For 13 crystals of space group P3m1, we calculated the net spin moments per atom with PBE in SIESTA, and the results are collected below. For the structures, we used geometries relaxed with PBEsol. Unlike the other columns, the mean atomic mass comes straight from the formula rather than from the calculations.

<table>
<tr><th>crystal</th><th>net moment per atom (μB)</th><th>mean atomic mass (u)</th></tr>
<tr><td>Co5Ni2Pt3</td><td>1.087</td><td>99.73</td></tr>
<tr><td>Ti2Ta3Sn2C3</td><td>0.086</td><td>91.20</td></tr>
<tr><td>MnFeNi9Pt</td><td>1.013</td><td>69.51</td></tr>
<tr><td>InCoNi</td><td>0.409</td><td>77.48</td></tr>
<tr><td>CoRu</td><td>0.556</td><td>80.00</td></tr>
<tr><td>Mn3TeSe2</td><td>1.614</td><td>75.06</td></tr>
<tr><td>VSi2SnC2</td><td>0.344</td><td>41.64</td></tr>
<tr><td>CoNiCu2</td><td>0.474</td><td>61.18</td></tr>
<tr><td>ZnNiO2</td><td>0.000</td><td>39.02</td></tr>
<tr><td>Co3Ag5PdSn3</td><td>0.346</td><td>98.22</td></tr>
<tr><td>HfTiCrN3</td><td>0.308</td><td>53.40</td></tr>
<tr><td>Al3CoPt4</td><td>0.152</td><td>115.02</td></tr>
<tr><td>Ni2CuPt</td><td>0.347</td><td>94.00</td></tr>
</table>

Mn3TeSe2 has the largest net spin moment per atom in the table, at 1.614 μB, while ZnNiO2 has the smallest net spin moment per atom, at 0.000 μB. We see no consistent pattern between the net spin moment per atom and the mean atomic mass among these entries. The net spin moment per atom of VSi2SnC2 and of Ni2CuPt is nearly identical, at 0.344 μB and 0.347 μB, yet the mean atomic mass is 41.64 u for VSi2SnC2 and 94.00 u for Ni2CuPt.